### Results for crystals that contain mercury: density, density of states near the Fermi level and mean nearest-neighbour distance

For 10 crystals that contain mercury, the table gives the density, density of states near the Fermi level and mean nearest-neighbour distance calculated with r2SCAN+rVV10 in VASP. Mean atomic masses in the table follow from the formulas and are not results of the calculations.

```
crystal      structure  density (g/cm³)  DOS within 0.2 eV of the Fermi level (states/eV per atom)  mean nearest-neighbour distance (Å)  mean atomic mass (u)
HgTe         rock salt            9.788                                                        0.6                                3.031                 164.1
HgGeSe            P3m1            7.795                                                        0.1                                2.748                 117.4
HgSnTeSe         P-6m2            6.768                                                        0.3                                2.755                 131.5
ZrHg3       Cu3Au type           13.531                                                        0.8                                3.110                 173.2
HgCdTe2         P4/mmm            8.482                                                        0.4                                3.027                 142.1
HgCl         CsCl type            8.553                                                        0.9                                3.099                 118.0
NiHg4            Im-3m           12.846                                                        0.2                                2.624                 172.2
Hg2Sn     antifluorite           10.411                                                        0.3                                2.997                 173.3
Li3Hg       Cu3Au type            5.347                                                        0.3                                2.897                  55.4
HgTe         NiAs type            9.608                                                        0.4                                3.052                 164.1
```

With 13.531 g/cm³, ZrHg3 has the highest density listed, while Li3Hg has the lowest at 5.347 g/cm³. The table shows a tendency for a higher density to go along with a higher mean atomic mass. Against the tendency, HgGeSe has a higher density than HgSnTeSe (7.795 g/cm³ against 6.768 g/cm³) and still a mean atomic mass that is lower, 117.4 u against 131.5 u. The lower density of HgSnTeSe compared with HgGeSe, despite its heavier atoms, follows from its larger volume per atom: 32.258 Å³ for HgSnTeSe and 25.009 Å³ for HgGeSe. Density being mean atomic mass over volume per atom, the extra room outweighs the extra mass.